**Mean nearest-neighbour distance and surface energy of films that contain copper**

The following table gives the mean nearest-neighbour distance and surface energy of 12 films that contain copper, as calculated with PET-OMat-S in UPET 0.3.1.

```
crystal,crystal structure,film,mean nearest-neighbour distance (Å),surface energy (J/m²)
SrCu2Sb2(100),P4/nmm,6.8 Å,2.757,0.513
InCuAuSb(11-20),P3m1,6.5 Å,2.658,0.626
Cu2AgSn(100),Ama2,4.4 Å,2.638,0.797
CuAg(001),P4/nmm,21.5 Å,2.609,0.874
Al3Cu(010),C2/m,7.0 Å,2.630,0.986
Al2Cu(101),I4/mcm,9.4 Å,2.507,1.063
Cu2Au(11-20),CdI2 type,4.2 Å,2.511,1.255
TiAl2Cu(100),Imm2,8.2 Å,2.554,1.359
MgTiCu2(110),P4/mmm,6.6 Å,2.589,1.375
ZnCu5(10-10),P-3m1,8.8 Å,2.503,1.407
AlCu8(100),I4/mmm,7.6 Å,2.497,1.665
NiCu(100),C2/m,4.0 Å,2.442,1.753
```

Crystals with a higher surface energy generally had a smaller mean nearest-neighbour distance. An exception to this tendency was MgTiCu2(110): its surface energy was higher than that of Al2Cu(101) (1.375 J/m² against 1.063 J/m²), yet its mean nearest-neighbour distance was larger (2.589 Å against 2.507 Å).